**Formation energies of crystals of space group F-43m**

What follows are the calculated formation energies of 10 crystals of space group F-43m. The method was PBEsol, and the program was Quantum ESPRESSO. The calculations did not produce the mean atomic mass. It follows from the formula of each crystal.

```
crystal,formation energy (eV/atom),mean atomic mass (u)
TaMnAlRh,-0.563,91.4
HfAl2Ru,-0.473,83.4
Li2CdPb,-0.270,83.4
LaScFe4,-0.023,67.9
Al4FeHgS8,-0.869,44.3
InFe4AgO8,-1.090,41.0
CsKNiF6,-2.234,38.3
CsNaNiF6,-2.136,36.5
CsLiNiF6,-2.063,34.7
Li5PO,-0.780,11.7
```

LaScFe4 has the highest formation energy in the table. The lowest belongs to CsKNiF6. There is a clear tendency here. The mean atomic mass is usually higher when the formation energy is higher. LaScFe4 and TaMnAlRh go against this tendency. LaScFe4 has the higher formation energy, −0.023 eV/atom against −0.563 eV/atom. Yet its mean atomic mass is lower, 67.9 u against 91.4 u. Li5PO and CsKNiF6 likewise do not fit. The formation energy of Li5PO (−0.780 eV/atom) is higher than that of CsKNiF6 (−2.234 eV/atom). The mean atomic mass of Li5PO (11.7 u) is nevertheless lower than that of CsKNiF6 (38.3 u). Crystals that contain fluorine number 3 here. They have a mean formation energy of −2.144 eV/atom, while the others have one of −0.581 eV/atom. Moving one element down its group yields the series CsLiNiF6 −2.063 eV/atom, CsNaNiF6 −2.136 eV/atom, CsKNiF6 −2.234 eV/atom. The formation energy goes down every time.